I have now computed mean nearest-neighbour distance, c-axis phonon-limited resistivity at 300 K and c-axis Drude plasma energy for 20 crystals of space group P4/mmm that contain copper with r2SCAN, running the unnamed code, and the results are collected in the following table. The column of mean atomic mass is derived from the formula of each crystal rather than calculated.

| crystal | mean atomic mass (u) | mean nearest-neighbour distance (Å) | c-axis phonon-limited resistivity at 300 K (μΩ cm) | c-axis Drude plasma energy (eV) |
|---|---|---|---|---|
| Nb3AlCu2 | 72.1 | 2.76 | 77.07 | 2.20 |
| TaCo2Cu | 90.6 | 2.53 | 9.87 | 2.66 |
| Ti2AlCu | 46.6 | 2.72 | 48.36 | 3.07 |
| Ti3AlCu2 | 49.6 | 2.70 | 47.06 | 3.36 |
| Y3Zn2Cu | 76.8 | 3.04 | 58.21 | 3.53 |
| Al3CuRu2 | 57.8 | 2.55 | 12.35 | 4.00 |
| Ti2CuW | 85.8 | 2.70 | 31.21 | 4.34 |
| Al3Cu2Ru | 51.5 | 2.56 | 8.83 | 4.35 |
| ZnNiCu2 | 62.8 | 2.51 | 7.29 | 4.47 |
| NiCu2Pt | 95.2 | 2.57 | 6.66 | 5.32 |
| TaAl2Cu | 74.6 | 2.73 | 6.70 | 5.35 |
| AlNiCu2 | 53.2 | 2.50 | 9.19 | 5.53 |
| InNi2Cu | 73.9 | 2.60 | 5.09 | 5.57 |
| InNiCu2 | 75.2 | 2.62 | 9.70 | 5.81 |
| InCuPd2 | 97.8 | 2.75 | 5.60 | 6.15 |
| CuPt3 | 162.2 | 2.67 | 14.35 | 6.25 |
| CuPt | 129.3 | 2.64 | 6.27 | 6.39 |
| Al3NiCu2 | 44.5 | 2.51 | 7.52 | 6.46 |
| In4NiCu | 96.9 | 2.68 | 5.77 | 7.24 |
| In4CuAu | 120.0 | 2.76 | 7.25 | 7.36 |

- Nb3AlCu2 comes out with the highest c-axis phonon-limited resistivity at 300 K in the table, 77.07 μΩ cm, while the lowest c-axis phonon-limited resistivity at 300 K, 5.09 μΩ cm, belongs to InNi2Cu.
- Broadly, a crystal with a higher c-axis Drude plasma energy has a lower c-axis phonon-limited resistivity at 300 K in these results.
- The trend does not hold for CuPt3 and ZnNiCu2. Although the c-axis Drude plasma energy of CuPt3 is higher (6.25 eV compared with 4.47 eV), its c-axis phonon-limited resistivity at 300 K of 14.35 μΩ cm is higher than the 7.29 μΩ cm of ZnNiCu2.
- I also found In4CuAu and InNi2Cu to go against the trend. The c-axis Drude plasma energy of In4CuAu is higher, at 7.36 eV compared with 5.57 eV for InNi2Cu, but its c-axis phonon-limited resistivity at 300 K is higher, at 7.25 μΩ cm against 5.09 μΩ cm.
- Among the crystals that contain titanium, 3 in all, the c-axis phonon-limited resistivity at 300 K averages 42.21 μΩ cm, against 15.16 μΩ cm for the others.